This table collects the density, elastic constant C33 and Debye temperature of 9 crystals of space group P4/mmm. Each value was calculated in the unnamed code with PBEsol.

```
crystal    density (g/cm³)  C33 (GPa)  elastic Debye temperature (K)
Al4Ni3Ru             6.598        264                            554
TaRu                15.105        368                            306
TaCrC2              10.678        628                            647
Ti5Cu3               6.114        170                            398
BaHf2PbO6            9.343        345                            438
Ta2NbVC4            10.926        707                            669
NbAl5Rh4             7.708        275                            504
Ta2Al5Rh             8.037        235                            417
Ta2Al5Ru             8.052        242                            419
```

In general, a higher elastic constant C33 goes with a higher density, although the trend is not strict. One counterexample is Al4Ni3Ru, whose elastic constant C33 of 264 GPa is higher than that of Ta2Al5Rh (235 GPa). Its density of 6.598 g/cm³ is nevertheless lower than the 8.037 g/cm³ found for Ta2Al5Rh.